We ran PBE+D3(BJ) calculations in CP2K 2026.2 for 7 films that contain aluminium and report their density of states near the Fermi level and work function in the following table. The geometries used here come from an earlier relaxation with PBEsol.

```
crystal,crystal structure,film,DOS within 0.2 eV of the Fermi level (states/eV per atom),work function (eV)
NaAlSi(100),P4/nmm,16.4 Å,0.088,3.6
AlBPN(010),Cm,4.6 Å,0.300,4.3
Al3Cu(10-10),P-3m1,7.2 Å,0.305,4.1
AlGa2Sb2As(100),I-4m2,5.3 Å,0.324,4.3
Al3Cu2(010),C2/m,8.7 Å,0.359,4.2
Al5Cu3Ag2(010),C2/m,8.3 Å,0.383,4.7
AlAg(11-20),R-3m,8.8 Å,0.400,4.4
```

AlAg(11-20) has the highest density of states near the Fermi level in the table, 0.400 states/eV per atom, and NaAlSi(100) the lowest, 0.088 states/eV per atom. As a rule, the work function tends to be larger where the density of states near the Fermi level is higher. Against the tendency, the work function of Al3Cu2(010) is smaller than that of AlBPN(010) (4.2 eV against 4.3 eV), even though Al3Cu2(010) has the higher density of states near the Fermi level (0.359 states/eV per atom against 0.300 states/eV per atom).